# Calculated mean nearest-neighbour distance and effective hole mass for crystals that contain oxygen

The table below lists the mean nearest-neighbour distance and effective hole mass of 13 crystals that contain oxygen, all calculated with PW91 in GPAW.

```
crystal    structure  mean nearest-neighbour distance (Å)  hole mass (mₑ)
KTaO3            R-3                                2.092           2.292
TiSiO4          Cmmm                                1.843           1.903
HfGeO4          Cmmm                                1.959           1.756
HfSnO4          Cmmm                                2.090           1.753
HfSiO4          Cmmm                                1.867           1.747
Ba2SrO3        P-3m1                                2.713           1.335
YGaO3           R-3c                                2.043           1.081
Y2AlGaO6         R-3                                1.983           1.037
MgO         wurtzite                                1.990           1.032
HfO2        fluorite                                2.204           0.726
TiO2        fluorite                                2.091           0.577
HfTiPb2O6       Amm2                                2.028           0.560
HfTiSn2O6       Amm2                                1.980           0.540
```

If we sort by mean nearest-neighbour distance, Ba2SrO3 comes out on top with 2.713 Å and TiSiO4 ends up last with 1.843 Å. Comparing effective hole mass with mean nearest-neighbour distance, we find no clear relation between the two in this table.